Listed below are the calculated lattice parameter c and band gap of 10 crystals of space group P-4m2. The calculations were done with PBE+rVV10L in VASP 6.6.1.

| crystal | c (Å) | band gap (eV) |
|---|---|---|
| MgZnO2 | 4.53 | 1.847 |
| HfNbO4 | 5.13 | 0.000 |
| ZrHfO4 | 5.22 | 4.243 |
| HfSnO4 | 5.35 | 1.781 |
| LuNbO4 | 5.37 | 1.427 |
| Ga2AsP | 5.60 | 0.881 |
| LuSbN2F2 | 5.71 | 0.372 |
| ZnGeAs2 | 5.72 | 0.000 |
| Li2MnCoP2 | 5.86 | 0.000 |
| In2AsP | 6.05 | 0.000 |

The mean band gap is 1.860 eV for the 5 crystals that contain oxygen and 0.251 eV for all other entries. Looking down the table, one sees that the band gap mostly runs opposite to the lattice parameter c: crystals with a larger lattice parameter c usually have a smaller band gap. The trend does not hold for Ga2AsP and HfNbO4. Although Ga2AsP has the larger lattice parameter c of the two (5.60 Å against 5.13 Å), its band gap is larger than that of HfNbO4 (0.881 eV against 0.000 eV).